## Calculated defect formation energy and density of states near the Fermi level for molybdenum vacancies

Each row is one of 8 molybdenum vacancies. The columns hold the defect formation energy and density of states near the Fermi level. We calculated them in VASP 6.6.1 with PBEsol.

```
crystal,crystal structure,defect,defect formation energy (eV),DOS within 0.4 eV of the Fermi level (states/eV per atom)
TaWMoN3,Pmn2_1,"Mo vacancy, cell of 23 atoms",-0.6,0.261
WMoB4,P-3m1,"Mo vacancy, cell of 47 atoms",3.3,0.273
AlMoB,Cmcm,"Mo vacancy, cell of 29 atoms",2.9,0.287
MoN,P6_3/mmc,"Mo vacancy (site 1 of 2), −0.8% biaxial strain in the (0001) plane, cell of 31 atoms",1.4,0.374
ZrMoN2,P-6m2,"Mo vacancy, −0.5% biaxial strain in the (0001) plane, cell of 35 atoms",0.7,0.461
W3Mo2N5,P-6m2,"Mo vacancy, cell of 39 atoms",-0.4,0.476
Mo3Ge,Pm-3n,"Mo vacancy, cell of 31 atoms",1.7,0.530
NbMo3As4,Pm,"Mo vacancy (site 3 of 3), −1% biaxial strain in the (001) plane, cell of 31 atoms",1.0,0.541
```

The density of states near the Fermi level spans a range from 0.261 states/eV per atom for the Mo vacancy in TaWMoN3 to 0.541 states/eV per atom for the Mo vacancy in NbMo3As4. Sort the crystals by the density of states near the Fermi level, and the defect formation energy shows no clear pattern. The 3 crystals that contain tungsten have a mean density of states near the Fermi level of 0.337 states/eV per atom. For the others the mean is 0.439 states/eV per atom. All defects here are neutral, and their energies refer to atoms exchanged with the pure elements.